**Crystals that contain nitrogen: elastic constant C13, maximum zone-centre phonon frequency without LO shift, static permittivity and mean nearest-neighbour distance**

This entry collects elastic constant C13, maximum zone-centre phonon frequency without LO shift, static permittivity and mean nearest-neighbour distance for 8 crystals that contain nitrogen. None of the values is measured: I calculated all of them in VASP with PBEsol.

```
crystal	structure	C13 (GPa)	max. phonon at Γ, no LO shift (cm⁻¹)	static relative permittivity	mean nearest-neighbour distance (Å)
ScAl2InN4	I-4	143.90	673	11	1.9579
InAlN2	I-42d	136.44	696	11	1.9647
BeAl2SiN4	I-42m	157.92	802	9	1.7967
Zn2GaPN4	I-4	156.34	865	10	1.7867
Si3N4	P6_3/m	113.16	1041	8	1.7365
BN	wurtzite	62.22	1116	7	1.5600
CuTeCN	P6_3mc	24.80	2168	6	1.5669
RbN3	P4/mmm	11.26	2196	6	1.6571
```

The highest elastic constant C13 in the table belongs to BeAl2SiN4 (157.92 GPa), the lowest to RbN3 (11.26 GPa). A higher elastic constant C13 mostly goes with a lower maximum zone-centre phonon frequency without LO shift in this table. The tendency does not hold for BeAl2SiN4 and ScAl2InN4: with 157.92 GPa the elastic constant C13 of BeAl2SiN4 is higher than the 143.90 GPa of ScAl2InN4, while the maximum zone-centre phonon frequency without LO shift of BeAl2SiN4, 802 cm⁻¹, is higher than that of ScAl2InN4, 673 cm⁻¹. Another case that does not fit is Zn2GaPN4 compared with InAlN2. With 156.34 GPa against 136.44 GPa, Zn2GaPN4 has the higher elastic constant C13, and still its maximum zone-centre phonon frequency without LO shift of 865 cm⁻¹ is higher than the 696 cm⁻¹ I obtain for InAlN2. Taking only the 3 crystals that contain aluminium, I get a mean elastic constant C13 of 146.09 GPa. For the rest the mean is 73.56 GPa.